# Films with (100) faces: calculated ionisation energy and band gap

This section collects the ionisation energy and band gap of 12 films with (100) faces. Every value was obtained from rSCAN calculations carried out in VASP 6.6.1. Before these calculations, the structures were relaxed with a different method, PBEsol.

\begin{tabular}{lrrrr}
\hline
crystal & crystal structure & film & ionisation energy (eV) & band gap (eV) \\
\hline
TiO2(100) & P4\_2/mnm & 4.6 Å & 8.45 & 3.635 \\
ZrO2(100) & P4\_2/nmc & 9.0 Å & 5.39 & 3.493 \\
YNbO4(100) & P2\_1 & 10.2 Å & 7.15 & 3.059 \\
TaNO(100) & C2/m & 12.4 Å & 7.22 & 2.609 \\
SnO2(100) & P4\_2/mnm & 11.9 Å & 8.52 & 1.931 \\
Al5As2P3(100) & Imm2 & 7.9 Å & 5.94 & 1.607 \\
Al4GaAs5(100) & Imm2 & 8.0 Å & 5.62 & 1.430 \\
Al2AsP(100) & Pmn2\_1 & 9.9 Å & 5.85 & 1.171 \\
Si3Ge(100) & Fmm2 & 11.7 Å, H-capped & 4.73 & 1.032 \\
ZrSe2(100) & Pca2\_1 & 6.7 Å & 4.34 & 1.004 \\
Ga3Sb2As(100) & I-4m2 & 4.2 Å & 5.04 & 0.971 \\
Hg3Te2Se(100) & I-4m2 & 9.1 Å & 5.21 & 0.731 \\
\hline
\end{tabular}

Among all entries, the largest band gap is found for TiO2(100) and the smallest band gap for Hg3Te2Se(100), with values of 3.635 eV and 0.731 eV respectively. The ionisation energy and the band gap broadly rise together. Where the ionisation energy is higher, the band gap is usually larger too. A counterexample is provided by SnO2(100), whose ionisation energy of 8.52 eV is higher than the 5.39 eV of ZrO2(100), while its band gap of 1.931 eV is smaller than that of ZrO2(100), which is 3.493 eV. Likewise, Hg3Te2Se(100) does not follow the tendency when set beside Si3Ge(100). Its ionisation energy of 5.21 eV is higher than the 4.73 eV of Si3Ge(100), while its band gap, at 0.731 eV, is smaller than the 1.032 eV of Si3Ge(100). The 5 crystals that contain oxygen have a mean band gap of 2.945 eV, while the mean for the remaining crystals is 1.135 eV. TiO2(100) and SnO2(100) have almost the same ionisation energy, 8.45 eV and 8.52 eV, yet their values of the band gap differ clearly, at 3.635 eV and 1.931 eV.